Crystals that contain strontium: band gap and effective electron mass

The table lists 6 crystals that contain strontium with their band gap and effective electron mass. All values were calculated with GLLB-SC in GPAW. We did not relax the structures again. They had been relaxed with LDA before.

| crystal | band gap (eV) | electron mass (mₑ) |
|---|---|---|
| Ba3SrTa2O9 (P-3m1) | 6.20 | 0.914 |
| SrTiO3 (P4mm) | 4.02 | 0.712 |
| SrLi2GeS4 (I-42m) | 3.66 | 0.468 |
| Sr2CaF6 (P-3m1) | 13.07 | 0.579 |
| Sr2IBr3 (P-6m2) | 6.92 | 0.446 |
| BaSrZr2O6 (Fm-3m) | 6.39 | 0.568 |

For these crystals, the effective electron mass and the band gap do not seem to be related. The effective electron mass is almost equal for Sr2CaF6 (0.579 mₑ) and BaSrZr2O6 (0.568 mₑ). The band gap is not: 13.07 eV for Sr2CaF6, 6.39 eV for BaSrZr2O6.